This table gives the minimum direct gap, ionisation energy and surface energy of 6 films that contain hydrogen. Every value was computed with PBE using SIESTA 5.4.2.

| crystal | crystal structure | film | minimum direct gap (eV) | ionisation energy (eV) | surface energy (J/m²) |
|---|---|---|---|---|---|
| Sr2PH(11-20) | P3m1 | 6.6 Å | 1.2 | 2.870 | 0.65 |
| RbKH2(11-20) | R-3m | 6.2 Å | 2.3 | 2.868 | 0.32 |
| LiH(110) | rock salt | 9.9 Å | 3.0 | 4.074 | 0.81 |
| LaH2F(11-20) | P6/mmm | 4.1 Å | 3.3 | 4.747 | 0.47 |
| CaH2(010) | Pnma | 3.5 Å | 3.8 | 5.381 | 0.57 |
| BaHCl(100) | P4/nmm | 6.6 Å | 4.1 | 4.311 | 0.51 |

Here, surface energy and minimum direct gap show no consistent connection. LiH(110) has the highest surface energy in the table, at 0.81 J/m², and RbKH2(11-20) the lowest, at 0.32 J/m².